## Values of density, volume per atom, density of states near the Fermi level and formation energy for crystals of space group P-6m2

The table below holds the density, volume per atom, density of states near the Fermi level and formation energy of 12 crystals of space group P-6m2. All values were calculated with LDA in Quantum ESPRESSO.

```
crystal    density (g/cm³)  volume per atom (Å³)  DOS within 0.2 eV of the Fermi level (states/eV per atom)  formation energy (eV/atom)
CuRu3                 11.9                 12.76                                                       0.69                       0.124
NiIrRu2               14.8                 12.67                                                       1.01                       0.083
AgAu2Sn               12.6                 20.39                                                       0.49                       0.004
Cr3Fe3Ir2             13.1                 11.19                                                       1.00                      −0.142
Nb2VN3                 7.9                  9.76                                                       0.15                      −1.530
HfTaN2                15.1                 10.64                                                       0.31                      −1.818
ZrTaN2                11.5                 10.82                                                       0.35                      −1.827
TiTaN2                11.0                  9.70                                                       0.43                      −1.830
ZrNbN2                 8.1                 10.86                                                       0.37                      −1.835
Zr2TiNbN4              7.4                 10.60                                                       0.40                      −1.948
Zr2HfNbN4              9.5                 11.10                                                       0.35                      −1.986
HfTiN2                10.4                 10.15                                                       0.26                      −2.083
```

A larger volume per atom mostly goes with a higher density of states near the Fermi level. A counterexample is HfTaN2, whose volume per atom of 10.64 Å³ is larger than the 9.70 Å³ of TiTaN2, while its density of states near the Fermi level, 0.31 states/eV per atom, is lower than the 0.43 states/eV per atom found for TiTaN2. Zr2HfNbN4 and Zr2TiNbN4 form another exception. Although the volume per atom of Zr2HfNbN4 is larger (11.10 Å³ against 10.60 Å³), its density of states near the Fermi level is lower (0.35 states/eV per atom against 0.40 states/eV per atom). For the 8 crystals that contain nitrogen, the density of states near the Fermi level averages 0.33 states/eV per atom. The remaining crystals average 0.80 states/eV per atom.